The table below lists the band gap, electron affinity, mean nearest-neighbour distance and surface energy of 10 films that contain bismuth, calculated with PBEsol in GPAW 26.7.0.

```
crystal          crystal structure    film  band gap (eV)  electron affinity (eV)  mean nearest-neighbour distance (Å)  surface energy (J/m²)
BiAsO4(001)                 I4_1/a   5.8 Å           2.66                   4.576                                1.830                   0.53
NbVBi2O8(100)                I-4m2  11.1 Å           2.46                   4.769                                1.863                   0.34
Bi2SeO2(100)                I4/mmm   3.9 Å           1.52                   3.500                                2.265                   0.43
Bi2SO2(100)                 I4/mmm   7.6 Å           1.60                   3.373                                2.279                   0.55
AgBiS2(11-20)                 R-3m   4.1 Å           2.14                   3.211                                2.387                   0.18
Al2BiAs(11-20)                P3m1   6.4 Å           0.24                   4.498                                2.521                   0.49
AgBi2S3Br(010)              P2_1/m   6.0 Å           0.98                   4.674                                2.546                   0.51
CdBiS2Cl(001)                 Pnma  12.5 Å           0.99                   4.139                                2.555                   0.46
BiP(11-20)                     R3m   6.1 Å           0.26                   4.340                                2.585                   0.63
GaIn2BiSb2(010)               Imm2   9.2 Å           0.27                   4.054                                2.758                   0.44
```

- As a rule, where the band gap was larger, the mean nearest-neighbour distance was smaller.
- The trend did not hold for AgBiS2(11-20) compared with Bi2SeO2(100). Although AgBiS2(11-20) had the larger band gap (2.14 eV versus 1.52 eV), its mean nearest-neighbour distance (2.387 Å) was larger than that of Bi2SeO2(100) (2.265 Å).
- Averaged over the 4 crystals that contain oxygen, the band gap was 2.06 eV. For the rest it was 0.81 eV.